Data on crystals of space group P4/mmm that contain nitrogen: densities of states near the Fermi level

This table gives densities of states near the Fermi level for 15 crystals of space group P4/mmm that contain nitrogen. They were computed in VASP at the r2SCAN level. Before these calculations, all structures had been relaxed with PBE. Mean atomic masses come from the formulas, not from the calculations.

```json
[
  {"crystal": "Cr6IrRuN2", "mean atomic mass (u)": 63.3, "DOS within 0.2 eV of the Fermi level (states/eV per atom)": 1.216},
  {"crystal": "Mn6PdRuN2", "mean atomic mass (u)": 56.5, "DOS within 0.2 eV of the Fermi level (states/eV per atom)": 0.779},
  {"crystal": "Cu2PbPN", "mean atomic mass (u)": 75.9, "DOS within 0.2 eV of the Fermi level (states/eV per atom)": 0.622},
  {"crystal": "HfMoN2", "mean atomic mass (u)": 75.6, "DOS within 0.2 eV of the Fermi level (states/eV per atom)": 0.617},
  {"crystal": "Ba3CaN2O", "mean atomic mass (u)": 70.9, "DOS within 0.2 eV of the Fermi level (states/eV per atom)": 0.611},
  {"crystal": "ZrNbN2", "mean atomic mass (u)": 53.0, "DOS within 0.2 eV of the Fermi level (states/eV per atom)": 0.452},
  {"crystal": "TiNbN2", "mean atomic mass (u)": 42.2, "DOS within 0.2 eV of the Fermi level (states/eV per atom)": 0.439},
  {"crystal": "SrFeNO2", "mean atomic mass (u)": 37.9, "DOS within 0.2 eV of the Fermi level (states/eV per atom)": 0.432},
  {"crystal": "HfNbN2", "mean atomic mass (u)": 74.9, "DOS within 0.2 eV of the Fermi level (states/eV per atom)": 0.430},
  {"crystal": "ZrTiN2", "mean atomic mass (u)": 41.8, "DOS within 0.2 eV of the Fermi level (states/eV per atom)": 0.423},
  {"crystal": "HfTiN2", "mean atomic mass (u)": 63.6, "DOS within 0.2 eV of the Fermi level (states/eV per atom)": 0.415},
  {"crystal": "Mn6Cd2CN", "mean atomic mass (u)": 58.0, "DOS within 0.2 eV of the Fermi level (states/eV per atom)": 0.363},
  {"crystal": "ZrHfN2", "mean atomic mass (u)": 74.4, "DOS within 0.2 eV of the Fermi level (states/eV per atom)": 0.309},
  {"crystal": "Zr2CN", "mean atomic mass (u)": 52.1, "DOS within 0.2 eV of the Fermi level (states/eV per atom)": 0.238},
  {"crystal": "Hf2CN", "mean atomic mass (u)": 95.7, "DOS within 0.2 eV of the Fermi level (states/eV per atom)": 0.208}
]
```

At 1.216 states/eV per atom, the density of states near the Fermi level of Cr6IrRuN2 is the highest in the table. The lowest is that of Hf2CN, at 0.208 states/eV per atom. Within this table, the density of states near the Fermi level does not follow the mean atomic mass in any clear way. Although their mean atomic masses are close (63.3 u for Cr6IrRuN2, 63.6 u for HfTiN2), the density of states near the Fermi level of Cr6IrRuN2 is 1.216 states/eV per atom and that of HfTiN2 is 0.415 states/eV per atom. In TiNbN2 0.439 states/eV per atom, ZrNbN2 0.452 states/eV per atom, HfNbN2 0.430 states/eV per atom, only one element changes, down its group, and the density of states near the Fermi level rises at some steps and falls at others. The mean density of states near the Fermi level is 0.270 states/eV per atom for the 3 crystals that contain carbon and 0.562 states/eV per atom for the others.